**Films with (110) faces that contain fluorine: electron affinity and band gap**

The table below lists the electron affinity and band gap of 11 films with (110) faces that contain fluorine, as calculated with r2SCAN in VASP.

| crystal | crystal structure | film | electron affinity (eV) | band gap (eV) |
|---|---|---|---|---|
| Cs2PtF6(110) | Fm-3m | 12.7 Å | 4.02 | 2.910 |
| Rb2SiF6(110) | Fm-3m | 6.1 Å | 0.79 | 7.662 |
| K2NaAlF6(110) | Fm-3m | 5.7 Å | 1.41 | 6.341 |
| NaF(110) | rock salt | 11.3 Å | 0.75 | 5.827 |
| Cs2PtH3F3(110) | Fmm2 | 6.2 Å | 2.54 | 3.148 |
| SrF2(110) | fluorite | 4.1 Å | 0.73 | 6.631 |
| Cs3AlF6(110) | Fm-3m | 9.8 Å | 1.21 | 5.748 |
| Cs2TlMoF6(110) | Fm-3m | 6.8 Å | 1.53 | 1.989 |
| Li2VO2F(110) | C2/m | 7.9 Å | 2.58 | 0.638 |
| CsKF2(110) | P4/mmm | 5.7 Å | 0.36 | 5.093 |
| Cs2SiF6(110) | Fm-3m | 12.5 Å | 0.70 | 7.479 |

Cs2PtF6(110) is found to have the largest electron affinity in the table (4.02 eV), while CsKF2(110) has the smallest (0.36 eV). For most entries, a larger electron affinity is accompanied by a smaller band gap. Rb2SiF6(110) and CsKF2(110) run against this tendency. Although Rb2SiF6(110) has the larger electron affinity (0.79 eV, compared with 0.36 eV for CsKF2(110)), its band gap of 7.662 eV is larger than the 5.093 eV of CsKF2(110).